For 8 crystals of space group R-3m that contain arsenic, we calculated the lattice parameter a, density of states near the Fermi level and density with LDA in VASP, and the results are collected in the table below. The column of mean atomic masses follows from the composition alone and required no calculation.

| crystal | a (Å) | DOS within 0.2 eV of the Fermi level (states/eV per atom) | density (g/cm³) | mean atomic mass (u) |
|---|---|---|---|---|
| Ru6GeAs | 4.229 | 1.12 | 11.5 | 94 |
| MgHfAs2 | 3.776 | 0.20 | 7.5 | 88 |
| In2AsP | 3.885 | 0.52 | 6.6 | 84 |
| NaSn2As2 | 3.976 | 0.31 | 5.5 | 82 |
| GaAlAs2 | 3.725 | 0.49 | 5.6 | 62 |
| Ga2AsP | 3.618 | 0.46 | 5.9 | 61 |
| Sc2AsO | 3.421 | 0.44 | 5.2 | 45 |
| Al2AsP | 3.591 | 0.32 | 4.0 | 40 |

With few exceptions, the lattice parameter a is larger where the mean atomic mass is higher. One departure from this trend involves MgHfAs2 and NaSn2As2: although the mean atomic mass of MgHfAs2 is higher (88 u versus 82 u), its lattice parameter a, 3.776 Å, is smaller than that of NaSn2As2, 3.976 Å. Among the crystals listed, the largest lattice parameter a is found for Ru6GeAs, at 4.229 Å, while Sc2AsO has the smallest, at 3.421 Å.

With LDA, calculated volumes tend to be slightly too small, and the densities correspondingly slightly too high.